I used VASP with r2SCAN to calculate the band gaps of 11 crystals that contain oxygen. The table collects the results. All calculations start from structures that I relaxed earlier with PBEsol. The mean atomic mass in the table is not a calculated result. It follows from the formula.

| crystal | band gap (eV) | mean atomic mass (u) |
|---|---|---|
| YVO3 (Pnma) | 0.00 | 38 |
| PbZrO3 (Pnma) | 3.13 | 69 |
| InCuO3 (R3m) | 0.00 | 45 |
| Ge6O (P-31m) | 0.00 | 65 |
| NbBO4 (I4_1/amd) | 3.18 | 28 |
| Pb3P2O8 (C2) | 4.19 | 62 |
| KLaHfTiO6 (F-43m) | 2.89 | 50 |
| TaV3O8 (Amm2) | 0.00 | 38 |
| NbWO5 (Pmmm) | 0.00 | 51 |
| Li3PO4 (Pnma) | 6.61 | 14 |
| ZrHfInTlO6 (Cm) | 3.08 | 68 |

In these data the band gap shows no clear dependence on the mean atomic mass. I would point to KLaHfTiO6 and NbWO5, whose mean atomic mass is 50 u and 51 u, nearly the same, while the band gap is 2.89 eV for KLaHfTiO6 and 0.00 eV for NbWO5.